The table lists band gaps for 8 crystals of space group C2, calculated with PBE in Quantum ESPRESSO 7.5. The calculations used structures previously relaxed with PBEsol. Mean atomic masses are taken from the formulas, not from the calculations.

| crystal | band gap (eV) | mean atomic mass (u) |
|---|---|---|
| TiSiO4 | 3.95 | 23.32 |
| LaYTaNbO8 | 3.69 | 52.47 |
| HfTiO4 | 2.52 | 48.39 |
| MgZn4CdTe6 | 1.32 | 96.99 |
| AuAsP2S7 | 0.92 | 50.75 |
| Al8Cu3Ir | 0.00 | 49.89 |
| Al8Cu3Ru | 0.00 | 42.30 |
| ZrHf3Si6Ge2 | 0.00 | 78.37 |

No clear relation between band gap and mean atomic mass is seen in this table.